**The elastic constant C12, lattice parameter a, elastic constant C13 and elastic constant C44 of crystals of space group P-62m that contain antimony**

Using MACE and the MACE-MPA-0 method, we computed the elastic constant C12, lattice parameter a, elastic constant C13 and elastic constant C44 for 6 crystals of space group P-62m that contain antimony, and the table gathers them in one place.

```
crystal      C12 (GPa)   a (Å)  C13 (GPa)  C44 (GPa)
Mn3Co3Sb2As       85.4  6.4075      81.03      46.52
Zr6ZnSb2          79.0  7.6509      74.08      67.96
Zr6InCoSb         77.5  7.7937      85.70      62.85
FeNiSb           104.0  6.2908      83.04      13.00
LaRhSb            73.0  7.5922      72.30      34.74
Hf3Sb2S3          62.4  7.3099      40.34      29.99
```

The largest lattice parameter a belongs to Zr6InCoSb (7.7937 Å), while FeNiSb has the smallest (6.2908 Å). The elastic constant C44 and the lattice parameter a are broadly linked, in that crystals with a higher elastic constant C44 mostly show a larger lattice parameter a. The tendency does not hold everywhere. Compared with LaRhSb, Mn3Co3Sb2As has a higher elastic constant C44 (46.52 GPa against 34.74 GPa) but a smaller lattice parameter a (6.4075 Å against 7.5922 Å).